## Calculated density, density of states near the Fermi level and mean nearest-neighbour distance for crystals of space group P-6m2

What follows is a table of density, density of states near the Fermi level and mean nearest-neighbour distance for 14 crystals of space group P-6m2, computed with PBEsol in VASP 6.6.1. Mean atomic mass in the table comes from the formula, not from the calculations.

```
crystal    mean atomic mass (u)  density (g/cm³)  DOS within 0.2 eV of the Fermi level (states/eV per atom)  mean nearest-neighbour distance (Å)
InPS2                        52              4.4                                                       0.34                                 2.51
MgInAu2Sn                   130              9.8                                                       0.35                                 2.76
Cu3Pt                        96             12.7                                                       0.35                                 2.54
NiAgRh6                      98             11.9                                                       1.64                                 2.65
Co4AsC2Cl                    46              7.3                                                       0.48                                 2.08
Na2GaBC2                     25              3.3                                                       0.14                                 2.12
GaCu2Si2B                    44              5.4                                                       0.27                                 2.32
Ru2WN3                       71             11.7                                                       0.72                                 2.08
Co2Pd                        75             10.4                                                       0.99                                 2.51
Zr3Hf2In                    124              9.3                                                       0.88                                 3.10
IrMo3                       120             13.2                                                       0.94                                 2.73
CoRu7                        96             12.3                                                       0.87                                 2.59
Y2InP3                       64              4.9                                                       0.21                                 2.79
IrRu7                       112             13.9                                                       0.75                                 2.63
```

In general, a higher density of states near the Fermi level comes with a higher density in this table. Zr3Hf2In goes against this: its density of states near the Fermi level is higher than that of Cu3Pt (0.88 states/eV per atom against 0.35 states/eV per atom), yet its density is lower, 9.3 g/cm³ against 12.7 g/cm³. NiAgRh6 and IrRu7 break the pattern as well. The density of states near the Fermi level of NiAgRh6 is higher, at 1.64 states/eV per atom compared with 0.75 states/eV per atom, but its density (11.9 g/cm³) is lower than that of IrRu7 (13.9 g/cm³).